## Computed lattice parameter a, effective electron mass and band gap for a set of crystals of space group Fm-3m that contain oxygen

Below are 15 crystals of space group Fm-3m that contain oxygen with their lattice parameter a, effective electron mass and band gap. Every value comes from a PBE calculation in Quantum ESPRESSO 7.5.

```
crystal    a (Å)  electron mass (mₑ)  band gap (eV)
KTi2BiO6   7.842                0.30          1.444
Ba2NbBiO6  8.673                0.97          2.273
Ba2HfTiO6  8.230                0.70          2.429
Mg2ScTaO6  7.990                0.27          1.056
BaSrHf2O6  8.350                0.49          3.749
Ba2LiReO6  8.193                1.02          1.968
Ba2TaBiO6  8.666                0.68          2.732
ScTaGe2O6  8.056                0.29          1.619
RbPb2IO6   8.791                0.40          1.927
Sr2TiPbO6  8.206                0.38          1.708
Ba2SbPO6   8.154                0.38          1.904
LiRePb2O6  7.998                0.73          1.424
Ca2TiPbO6  8.114                0.38          1.992
MgMoPb2O6  8.029                0.92          1.743
Sr2ZrHfO6  8.323                0.51          3.558
```

Crystals with a larger band gap mostly have a larger lattice parameter a as well. Ba2HfTiO6 and RbPb2IO6 go against the tendency. With 2.429 eV against 1.927 eV, the band gap of Ba2HfTiO6 is larger, while its lattice parameter a, 8.230 Å, is smaller than that of RbPb2IO6, 8.791 Å. The largest band gap belongs to BaSrHf2O6 (3.749 eV), the smallest band gap to Mg2ScTaO6 (1.056 eV).